Calculations with PBE in VASP 6.6.1 gave the surface energy, minimum direct gap and ionisation energy of 16 films that contain gallium. The table below shows the results.

```
crystal           crystal structure    film  surface energy (J/m²)  minimum direct gap (eV)  ionisation energy (eV)
Ga2CS(11-20)                    R3m   5.3 Å                  1.060                    0.496                    4.91
LaGaO3(11-20)                  R-3c  11.2 Å                  0.893                    2.644                    6.11
ScAl2GaN4(110)                 P4mm  10.7 Å                  0.850                    0.994                    4.09
Ga2O3(0001)                    R-3c   6.8 Å                  0.826                    2.925                    7.07
Al2Ga3P5(100)                 I-4m2   7.8 Å                  0.794                    1.816                    5.52
Ga6AsP5(100)                     C2   5.9 Å                  0.780                    0.402                    5.27
AlGaPN(11-20)                   R3m   5.3 Å                  0.729                    0.855                    5.27
Al3GaSb4(11-20)                 R3m  11.0 Å                  0.514                    0.819                    4.74
AlGaSbAs(010)                    Cm   6.3 Å                  0.495                    0.676                    5.14
GaAlAs2(11-20)                 P3m1   4.0 Å                  0.476                    1.920                    5.60
Al4GaSb5(11-20)                 R3m   4.4 Å                  0.430                    1.467                    5.07
Al2Ga3Sb5(11-20)                R3m   4.4 Å                  0.394                    1.331                    4.94
GaSb(11-20)                wurtzite   4.4 Å                  0.337                    1.325                    5.08
TaGaO4(010)                  Pmc2_1  15.0 Å                  0.314                    2.878                    7.58
GaBiO3(001)                    C2/m   6.9 Å                  0.298                    2.401                    5.34
GaInS3(11-20)                   R3c   6.4 Å                  0.238                    1.219                    6.26
```

Among these crystals, the minimum direct gap is largest for Ga2O3(0001) and smallest for Ga6AsP5(100). The values are 2.925 eV and 0.402 eV. The table shows a tendency. The larger the minimum direct gap, the higher the ionisation energy, in most cases. Compare ScAl2GaN4(110) and Ga6AsP5(100). The minimum direct gap is 0.994 eV for ScAl2GaN4(110) and 0.402 eV for Ga6AsP5(100). The ionisation energy is 4.09 eV for ScAl2GaN4(110) and 5.27 eV for Ga6AsP5(100). So ScAl2GaN4(110) has the larger minimum direct gap but the lower ionisation energy.